## Table of calculated band gaps: crystals of four elements

For 11 crystals of four elements, the band gaps were calculated with SCAN, using VASP. The results are given in the table below. The calculations were performed on crystal structures previously relaxed with r2SCAN. The mean atomic mass is taken from the formula of each crystal and was not calculated.

```
crystal              band gap (eV)  mean atomic mass (u)
In4Au4Sn3Sb (Pm)              0.00                143.75
ZnHgTeS (Pmm2)                0.00                106.41
TaWCN (P-6)                   0.00                 97.70
Hf5TiCr2N8 (I4/mmm)           0.00                 72.27
KHf2InO6 (P4/mmm)             0.43                 60.69
Al4CdAs4Se (R3m)              1.88                 59.90
Hf2TaAlO8 (I-4)               3.89                 57.74
CsRb3As4O8 (Pm)               4.21                 51.06
BaSrZr2O6 (Pmm2)              3.79                 50.34
AlGa2InS6 (R3)                1.42                 47.36
ZrHfTi2O8 (C222)              2.65                 41.12
```

In most cases, a higher mean atomic mass goes together with a smaller band gap. Compare Hf2TaAlO8 and AlGa2InS6: the mean atomic mass is higher for Hf2TaAlO8 (57.74 u as opposed to 47.36 u), yet the band gap of Hf2TaAlO8 is larger, at 3.89 eV against 1.42 eV. CsRb3As4O8 and ZrHfTi2O8 likewise go against the tendency. With a mean atomic mass of 51.06 u, CsRb3As4O8 is above ZrHfTi2O8 at 41.12 u. Even so, the band gap of CsRb3As4O8 is larger: 4.21 eV against 2.65 eV. Averaged over the 5 crystals that contain oxygen, the band gap is 2.99 eV, compared with 0.55 eV for the rest.